For this sheet I ran SCAN calculations in VASP 6.6.1 on 10 crystals of space group C2/m. The table gives the resulting band gaps. Before these calculations, I relaxed the crystal structures with PBEsol. The column of mean atomic mass needs no calculation, since the formula determines it.

| crystal | band gap (eV) | mean atomic mass (u) |
|---|---|---|
| Si3SnO8 | 4.1 | 27.58 |
| MgAs2O6 | 2.7 | 30.02 |
| MnBiS2Cl | 1.1 | 72.70 |
| NaAgO2 | 1.0 | 40.71 |
| SiSn | 0.6 | 73.40 |
| Zr2HfSn3N8 | 0.5 | 59.22 |
| Sb2As2Te3Se3 | 0.0 | 101.31 |
| Nb3VO8 | 0.0 | 38.14 |
| NbSn2Te6 | 0.0 | 121.77 |
| SiGeSn | 0.0 | 73.14 |

Crystals with a higher mean atomic mass mostly have a smaller band gap. The tendency does not hold for SiSn and Nb3VO8: although the mean atomic mass of SiSn (73.40 u) is higher than that of Nb3VO8 (38.14 u), the band gap of SiSn (0.6 eV) is larger than that of Nb3VO8 (0.0 eV). I average the band gap separately: 1.9 eV for the 4 crystals that contain oxygen, and 0.4 eV for the rest.